# Crystals of space group Fm-3m: band gap, density, Young's modulus and formation energy

The table below lists the band gap, density, Young's modulus and formation energy of 8 crystals of space group Fm-3m, all calculated with PBE in CP2K.

<table>
<tr><th>crystal</th><th>band gap (eV)</th><th>density (g/cm³)</th><th>Young's modulus (GPa)</th><th>formation energy (eV/atom)</th></tr>
<tr><td>K2MgZnF6</td><td>5.4</td><td>3.368</td><td>92.81</td><td>−2.882</td></tr>
<tr><td>SrCaSn2O6</td><td>0.9</td><td>5.542</td><td>205.49</td><td>−2.000</td></tr>
<tr><td>K2ReI6</td><td>0.9</td><td>4.413</td><td>11.20</td><td>−0.808</td></tr>
<tr><td>Cs2WCl6</td><td>0.0</td><td>3.677</td><td>11.09</td><td>−1.463</td></tr>
<tr><td>Sr6SnPbO2</td><td>0.0</td><td>5.129</td><td>80.67</td><td>−1.457</td></tr>
<tr><td>Ba2TiTaO6</td><td>0.0</td><td>7.296</td><td>249.45</td><td>−3.070</td></tr>
<tr><td>Ca6SnPbO2</td><td>0.0</td><td>4.248</td><td>102.02</td><td>−1.571</td></tr>
<tr><td>Ba6SnPbO2</td><td>0.0</td><td>5.667</td><td>60.94</td><td>−1.392</td></tr>
</table>

On the whole, formation energy and Young's modulus pull in opposite directions here: where the formation energy is higher, the Young's modulus is usually lower. Exceptions exist. For Ba6SnPbO2, the formation energy is −1.392 eV/atom and the Young's modulus 60.94 GPa, for Cs2WCl6 they are −1.463 eV/atom and 11.09 GPa, so the formation energy of Ba6SnPbO2 is higher while its Young's modulus is higher. On average, the Young's modulus is 139.71 GPa for the 5 crystals that contain oxygen, and 38.37 GPa for the others.